**Calculated minimum direct gap, electron affinity and ionisation energy for films that contain oxygen**

Below are the minimum direct gap, electron affinity and ionisation energy of 7 films that contain oxygen, each calculated with PBE using GPAW. The crystal structures were relaxed beforehand with PBEsol.

\begin{tabular}{lrrrrr}
\hline
crystal & crystal structure & film & minimum direct gap (eV) & electron affinity (eV) & ionisation energy (eV) \\
\hline
MgGeO3(001) & C2/c & 10.2 Å & 2.74 & 3.64 & 6.3 \\
MgZnCdO3(11-20) & P3m1 & 10.0 Å & 1.23 & 4.44 & 5.6 \\
HfTiO4(100) & C2 & 7.3 Å & 3.20 & 4.45 & 7.7 \\
HfO2(001) & rutile & 9.6 Å & 3.98 & 2.08 & 6.0 \\
MgSnO3(11-20) & R-3 & 10.6 Å & 1.30 & 5.50 & 6.8 \\
LiNbO3(0001) & R-3 & 18.9 Å & 4.00 & 2.71 & 6.7 \\
TiGeO4(100) & Pmn2\_1 & 8.7 Å & 2.20 & 4.24 & 6.4 \\
\hline
\end{tabular}

The minimum direct gap is largest for LiNbO3(0001) and smallest for MgZnCdO3(11-20), at 4.00 eV and 1.23 eV respectively. As a rule, the minimum direct gap is smaller where the electron affinity is larger, with some exceptions. HfTiO4(100) and TiGeO4(100) do not fit the tendency. With 4.45 eV against 4.24 eV, HfTiO4(100) has the larger electron affinity, while its minimum direct gap of 3.20 eV is larger than the 2.20 eV of TiGeO4(100).